The table lists 10 crystals that contain gallium with their Debye temperature and band gap. All values were calculated with r2SCAN in the unnamed code.

```
crystal               elastic Debye temperature (K)  band gap (eV)
Ga2MoO6 (P4_2/mnm)                            639.1           1.01
Ga6Sb2AsP3 (C2)                               353.9           0.77
LuAlGa2O6 (R3)                                548.3           4.26
Sc2Ga4FeGe2 (I4/mmm)                          363.6           0.00
Al2Ga2SbAs2P (P2)                             364.7           0.83
AlGaIn2O6 (P-6m2)                             565.1           2.51
ScGa5N6 (R3)                                  584.0           2.64
TaGaCd2As4 (Pmm2)                             194.0           0.19
GaInAs2 (P3m1)                                284.0           0.17
LuGaIn2O6 (P-6m2)                             405.9           2.08
```

The Debye temperature ranges from 194.0 K for TaGaCd2As4 to 639.1 K for Ga2MoO6. Crystals with a higher Debye temperature mostly have a larger band gap as well. This is a tendency, and exceptions occur. Ga2MoO6 and LuAlGa2O6 form an exception. The Debye temperature of Ga2MoO6 is 639.1 K, against 548.3 K for LuAlGa2O6. The band gap of Ga2MoO6 is 1.01 eV, which is smaller than the 4.26 eV of LuAlGa2O6. Among the crystals, 4 contain arsenic. Their mean Debye temperature is 299.1 K, against 517.7 K for the rest.